## Volume per atom and band gap for a set of crystals of space group R-3m

Here you find 7 crystals of space group R-3m. For each of them, the volume per atom and band gap were calculated with SOGGA in VASP 6.6.1, and the table shows the results.

| crystal | volume per atom (Å³) | band gap (eV) |
|---|---|---|
| V2Ir3Ru3 | 13.349 | 0.00 |
| CaZrN2 | 12.949 | 0.32 |
| CaHfN2 | 12.659 | 0.37 |
| Ti2Co3Ir3 | 12.652 | 0.00 |
| Al4C3 | 11.444 | 1.15 |
| MgCN2 | 10.777 | 3.61 |
| B | 7.130 | 1.21 |

The volume per atom and the band gap tend to move in opposite directions in this table, although not every pair of crystals follows the pattern. One exception is CaZrN2, whose volume per atom of 12.949 Å³ is larger than the 12.652 Å³ of Ti2Co3Ir3, whilst its band gap, 0.32 eV, is larger than 0.00 eV. Of all crystals in the table, V2Ir3Ru3 has the largest volume per atom (13.349 Å³), and B has the smallest volume per atom (7.130 Å³).